## Point defects in crystals that contain fluorine and their calculated maximum atomic spin moment and gap between filled and empty levels

Calculations with PBE+D3(BJ) in VASP have given us the maximum atomic spin moment and gap between filled and empty levels of 6 point defects in crystals that contain fluorine, which are set out in the table below.

```
crystal   crystal structure                        defect  max. spin moment of an atom (μB)  gap between filled and empty levels (eV)
BiSbN2F2               C2/c  Sb vacancy, cell of 23 atoms                             0.633                                     0.043
Mg3Cl5F                P3m1   F vacancy, cell of 35 atoms                             0.031                                     0.399
TiSnF8                 Cmmm    Bi-doped, cell of 40 atoms                             0.255                                     0.558
AsPN2F4                  Cm     O-doped, cell of 24 atoms                             0.237                                     0.666
SbOF                   Pnma   F vacancy, cell of 23 atoms                             0.292                                     0.686
BiF5                   I4/m    Hf-doped, cell of 24 atoms                             0.457                                     1.198
```

Knowing the gap between filled and empty levels of a crystal in this table tells us little about its maximum atomic spin moment. The maximum atomic spin moment ranges from 0.031 μB for the F vacancy in Mg3Cl5F up to 0.633 μB for the Sb vacancy in BiSbN2F2.